For 17 crystals that contain caesium we calculated band gap, volume per atom and density with PBEsol, using VASP 6.6.1, and collected the results in the table.

| crystal | band gap (eV) | volume per atom (Å³) | density (g/cm³) |
|---|---|---|---|
| CsGaRu2O6 (P4/mmm) | 0.000 | 12.9 | 6.4 |
| CsGaTc2O6 (P4/mmm) | 0.000 | 13.0 | 6.3 |
| CsOs2O6 (Fd-3m) | 0.000 | 14.6 | 7.7 |
| CsLiTa2O6 (Pmm2) | 2.703 | 17.9 | 5.5 |
| CsCuSnN2 (P-4m2) | 0.000 | 19.6 | 5.8 |
| CsAgF2 (P4/mmm) | 1.313 | 20.7 | 5.6 |
| CsF (CsCl type) | 6.016 | 23.2 | 5.4 |
| Cs3RbCuIrC4 (P3m1) | 0.866 | 27.3 | 4.8 |
| Cs2InAgBr2Cl4 (I4/mmm) | 0.423 | 29.5 | 4.4 |
| Cs4HfTiCl12 (R-3m) | 2.359 | 30.0 | 3.6 |
| Cs4NaTa2AgS8 (F222) | 2.433 | 32.8 | 4.1 |
| Cs2YAgBr6 (Fm-3m) | 3.125 | 34.1 | 4.6 |
| Cs2TiPCl (P-6m2) | 0.000 | 35.8 | 3.5 |
| CsCdI3 (cubic perovskite) | 0.000 | 41.0 | 5.1 |
| Cs2YAgI6 (Fm-3m) | 2.447 | 41.8 | 4.9 |
| CsRbBr2 (P-3m1) | 4.225 | 43.2 | 3.6 |
| CsBa (CsCl type) | 0.000 | 75.8 | 3.0 |

A close match in density does not mean a close band gap: CsLiTa2O6 (5.5 g/cm³, 2.703 eV) and CsF (5.4 g/cm³, 6.016 eV) show this. In this table, the density and the band gap are not related in any clear way.

Calculations like these leave open whether every crystal can be made, and a few of them exist only on paper.